The table lists the change in volume per atom and distance to the site's neighbours of 14 point defects in crystals that contain molybdenum, calculated with r2SCAN in VASP.

```
crystal     crystal structure                      defect  change in volume (%)  mean distance to neighbours (Å)
Na2MoO4                spinel   V-doped, cell of 28 atoms                 -0.82                           1.7198
MoSi4C5                  P3m1                        5% N                 -0.58                           1.9920
W4MoN5                  P-6m2   B-doped, cell of 40 atoms                  0.53                           2.1968
TaW2MoN4                 Amm2                     12.5% C                  0.21                           2.1999
ZrIr2MoSi2             Pmn2_1  Ni-doped, cell of 24 atoms                 -1.04                           2.4088
W3Mo5N8                 P-6m2                     12.5% P                  4.77                           2.4409
Mo5Si3                 I4/mcm                       10% V                 -1.28                           2.4995
TiMoSi2                Pmn2_1                    12.5% Zr                  1.37                           2.6970
Al5AgWMo               P4/mmm  Mg-doped, cell of 32 atoms                 -0.28                           2.7540
Mo3Ge                   Pm-3n                    12.5% Al                  0.04                           2.7628
Ta2W2Mo                   R3m  Ag-doped, cell of 35 atoms                  0.41                           2.8014
PtWMo2                   Amm2  Nb-doped, cell of 32 atoms                  0.48                           2.8395
TiNb2MoSi8               C222  In-doped, cell of 24 atoms                  2.81                           2.8981
NbAlMo2                  Ama2                      25% Ti                 -0.72                           2.9103
```

In this table, distance to the site's neighbours and change in volume per atom show no clear relation. The distance to the site's neighbours of In-doped TiNb2MoSi8 and of NbAlMo2 with 25% Ti is almost equal, 2.8981 Å and 2.9103 Å, yet the change in volume per atom differs clearly, 2.81 % against -0.72 %. NbAlMo2 with 25% Ti has the largest distance to the site's neighbours in the table, 2.9103 Å, and V-doped Na2MoO4 the smallest distance to the site's neighbours, 1.7198 Å.